# The formation energy and band gap of crystals of three elements

For 13 crystals of three elements we compute the formation energy and band gap with r2SCAN, using GPAW, and collect the results in the table below. The mean atomic mass does not come from the calculations. It follows directly from the formula.

| crystal | structure | formation energy (eV/atom) | band gap (eV) | mean atomic mass (u) |
|---|---|---|---|---|
| Si3SnO8 | Fmm2 | −2.50 | 4.27 | 28 |
| AlBiO3 | R3m | −2.23 | 3.25 | 57 |
| Zr5Hf2N7 | C2/m | −1.94 | 0.00 | 65 |
| Cs3P2Br9 | P-3m1 | −1.26 | 1.87 | 84 |
| Al2Hg3S6 | R3 | −0.70 | 1.56 | 77 |
| Cd2SeS | P4/nmm | −0.69 | 0.17 | 84 |
| Tl2SeBr6 | Fm-3m | −0.68 | 1.86 | 107 |
| InCu7O4 | C2/m | −0.46 | 0.52 | 52 |
| LiAuSb | P-43m | −0.26 | 0.00 | 109 |
| Nb3Al2W3 | R32 | −0.15 | 0.00 | 111 |
| CaMg2Pb | P4/mmm | −0.13 | 0.00 | 74 |
| Ge3Te2S | I4/mmm | 0.00 | 0.00 | 84 |
| Si3Sn2C | P3m1 | 0.37 | 0.00 | 56 |

Averaged over the 3 crystals that contain oxygen, the band gap is 2.68 eV. For the rest of the table it is 0.55 eV. Crystals with a higher formation energy mostly have a smaller band gap. Compare InCu7O4 with Zr5Hf2N7. The formation energy of InCu7O4 is higher (−0.46 eV/atom against −1.94 eV/atom), while its band gap is larger (0.52 eV against 0.00 eV).